For 17 crystals that contain oxygen, the band gaps were calculated with r2SCAN using VASP 6.6.1, and the results are given below. Geometries were taken from a prior relaxation with PBE. Mean atomic masses come from the formulas, not from the calculations.

```json
[
  {"crystal": "Hf2SnO6", "structure": "Immm", "band gap (eV)": 2.416, "mean atomic mass (u)": 64},
  {"crystal": "SnSiO4", "structure": "F222", "band gap (eV)": 3.050, "mean atomic mass (u)": 35},
  {"crystal": "NbVO4", "structure": "P-4m2", "band gap (eV)": 0.000, "mean atomic mass (u)": 35},
  {"crystal": "K2PbO3", "structure": "Cmc2_1", "band gap (eV)": 1.650, "mean atomic mass (u)": 56},
  {"crystal": "GaCuO2", "structure": "P3m1", "band gap (eV)": 0.000, "mean atomic mass (u)": 41},
  {"crystal": "Hf3TiO8", "structure": "P-4m2", "band gap (eV)": 2.650, "mean atomic mass (u)": 59},
  {"crystal": "TiRuO4", "structure": "Cmmm", "band gap (eV)": 0.000, "mean atomic mass (u)": 35},
  {"crystal": "ZrTiO4", "structure": "P2_1", "band gap (eV)": 2.937, "mean atomic mass (u)": 34},
  {"crystal": "VO2", "structure": "I4_1/amd", "band gap (eV)": 0.000, "mean atomic mass (u)": 28},
  {"crystal": "HfVO4", "structure": "P-42_1m", "band gap (eV)": 0.000, "mean atomic mass (u)": 49},
  {"crystal": "AlInO3", "structure": "R3m", "band gap (eV)": 2.643, "mean atomic mass (u)": 38},
  {"crystal": "Ba3Zr2TiO9", "structure": "P-3m1", "band gap (eV)": 2.946, "mean atomic mass (u)": 52},
  {"crystal": "TiNbMo2O8", "structure": "C2/m", "band gap (eV)": 0.000, "mean atomic mass (u)": 38},
  {"crystal": "HfNb3O8", "structure": "Pmm2", "band gap (eV)": 0.000, "mean atomic mass (u)": 49},
  {"crystal": "Sr3Ti2SnO9", "structure": "P4/mmm", "band gap (eV)": 2.237, "mean atomic mass (u)": 41},
  {"crystal": "Y6TeO12", "structure": "R-3", "band gap (eV)": 3.171, "mean atomic mass (u)": 45},
  {"crystal": "Hf2TeSO10", "structure": "Pmc2_1", "band gap (eV)": 2.081, "mean atomic mass (u)": 48}
]
```

Averaged over the 3 crystals that contain niobium, the band gap is 0.000 eV. For the rest it is 1.841 eV. Here the band gap shows no consistent relation to the mean atomic mass.